Calculations with r2SCAN in the unnamed code gave the lattice parameter a and formation energy shown below for 15 crystals of space group P-31m that contain oxygen.

| crystal | a (Å) | formation energy (eV/atom) |
|---|---|---|
| SrTa2O6 | 5.31 | −3.2601 |
| ThSn2O6 | 5.36 | −2.5708 |
| ZrGe2O6 | 4.87 | −2.4401 |
| SrSb2O6 | 5.29 | −2.0806 |
| BaSb2O6 | 5.32 | −2.0748 |
| CaSb2O6 | 5.26 | −2.0695 |
| SrAs2O6 | 4.87 | −1.9361 |
| Ti6NO2 | 5.14 | −1.7987 |
| BaRu2O6 | 5.29 | −1.5865 |
| Mn2ZnO6 | 4.83 | −1.5661 |
| CaRu2O6 | 5.21 | −1.5633 |
| SrBi2O6 | 5.57 | −1.4930 |
| CdCu2SnO4 | 5.75 | −1.1405 |
| Ti6O | 5.10 | −0.8889 |
| Y6O | 6.29 | −0.8721 |

The data give no clear link between the formation energy and the lattice parameter a. For SrAs2O6 −1.9361 eV/atom, SrSb2O6 −2.0806 eV/atom, SrBi2O6 −1.4930 eV/atom, where one element moves down its group, the formation energy rises at some steps and falls at others.